Band gap, elastic constant C33 and volume per atom across crystals that contain magnesium

Using the unnamed code with LDA, we calculated the band gap, elastic constant C33 and volume per atom of 17 crystals that contain magnesium. The table summarises these values. Unlike the other columns, the mean atomic mass needs no calculation of the crystal. The formula fixes it.

| crystal | band gap (eV) | C33 (GPa) | volume per atom (Å³) | mean atomic mass (u) |
|---|---|---|---|---|
| MgCl2 (R-3m) | 5.367 | 25.30 | 20.938 | 31.7 |
| Mg5CdSe6 (P3m1) | 1.718 | 75.36 | 25.611 | 59.0 |
| MgGeO3 (R-3) | 4.237 | 309.08 | 9.470 | 29.0 |
| MgSiN2 (R3m) | 1.657 | 369.85 | 10.549 | 20.1 |
| MgSnO3 (R-3) | 2.923 | 243.07 | 10.981 | 38.2 |
| MgZn4CdSe6 (P3m1) | 1.060 | 121.24 | 23.039 | 72.7 |
| MgSiO3 (R-3) | 6.423 | 372.72 | 8.564 | 20.1 |
| MgSc4Al2Cd (R-3m) | 0.000 | 186.70 | 19.463 | 46.3 |
| Na2MgCd (P6_3/mmc) | 0.000 | 27.42 | 25.761 | 45.7 |
| Mg4ZnCdSe6 (P3m1) | 1.430 | 87.06 | 24.970 | 62.4 |
| MgSnN2 (R3m) | 0.000 | 242.37 | 13.671 | 42.8 |
| MgGeN2 (R3m) | 0.408 | 319.32 | 11.619 | 31.2 |
| Mg6TeSe3S2 (P3m1) | 1.414 | 71.03 | 25.133 | 47.9 |
| MgTiO3 (R-3) | 3.655 | 285.33 | 9.874 | 24.0 |
| Na2MgHg (P6_3/mmc) | 0.000 | 33.11 | 24.630 | 67.7 |
| MgO (wurtzite) | 3.541 | 89.91 | 11.390 | 20.2 |
| Na2MgZn (P6_3/mmc) | 0.000 | 28.18 | 23.606 | 33.9 |

Among these crystals, MgSiO3 has the highest elastic constant C33, at 372.72 GPa, and MgCl2 the lowest elastic constant C33, at 25.30 GPa. Crystals with a larger volume per atom mostly have a lower elastic constant C33, although this is a tendency rather than a strict rule. Compare Mg5CdSe6 with MgCl2. Although the volume per atom of Mg5CdSe6 (25.611 Å³) is larger than that of MgCl2 (20.938 Å³), the elastic constant C33 of Mg5CdSe6 (75.36 GPa) is higher than that of MgCl2 (25.30 GPa).

We should remember that volumes from LDA tend to be slightly too small, which makes the densities slightly too high.